## Table of mean nearest-neighbour distance, ionisation energy, band gap and electron affinity: films that contain potassium

Below are mean nearest-neighbour distance, ionisation energy, band gap and electron affinity for 17 films that contain potassium. The values come from PBEsol calculations run in GPAW 26.7.0.

```
crystal	crystal structure	film	mean nearest-neighbour distance (Å)	ionisation energy (eV)	band gap (eV)	electron affinity (eV)
KClO4(001)	Pnma	7.3 Å	1.685	7.51	5.746	1.8
KAsF6(11-20)	R-3	7.4 Å	1.889	9.61	5.312	4.3
KLaTiO4(100)	P4/nmm	3.8 Å	2.060	5.36	3.639	1.7
KC(100)	Immm	11.7 Å	2.095	3.85	2.981	0.9
K2Be2AsP(11-20)	P-6m2	5.7 Å	2.419	3.97	1.438	2.5
KTlO(010)	C2/m	3.6 Å	2.426	4.19	1.728	2.5
KInS2(110)	I-42d	7.6 Å	2.559	5.04	2.122	2.9
KF(110)	–	11 Å, K at the surface	2.573	5.62	4.793	0.8
KBiS2(11-20)	R-3m	12.3 Å	2.742	4.46	1.754	2.7
Rb2K3Bi5S10(11-20)	–	10 Å, Rb at the surface	2.808	4.16	1.192	3.0
KTlCl2(10-10)	P-3m1	11.2 Å	3.023	6.06	3.573	2.5
KCl(001)	rock salt	9.4 Å	3.099	6.24	5.020	1.2
RbK2Cl3(010)	Immm	9.5 Å	3.133	6.16	4.929	1.2
KNaI2(11-20)	R-3m	7.1 Å	3.209	5.28	3.236	2.0
CsKSe(110)	half-Heusler	5.7 Å	3.256	3.19	1.799	1.4
KNa2I3(001)	–	10 Å, Na at the surface	3.280	6.15	3.475	2.7
KI(001)	–	10 Å, K at the surface	3.474	5.71	4.009	1.7
```

3.474 Å for KI(001) is the largest mean nearest-neighbour distance listed. The smallest is 1.685 Å, for KClO4(001). Here the electron affinity varies without a clear connection to the mean nearest-neighbour distance.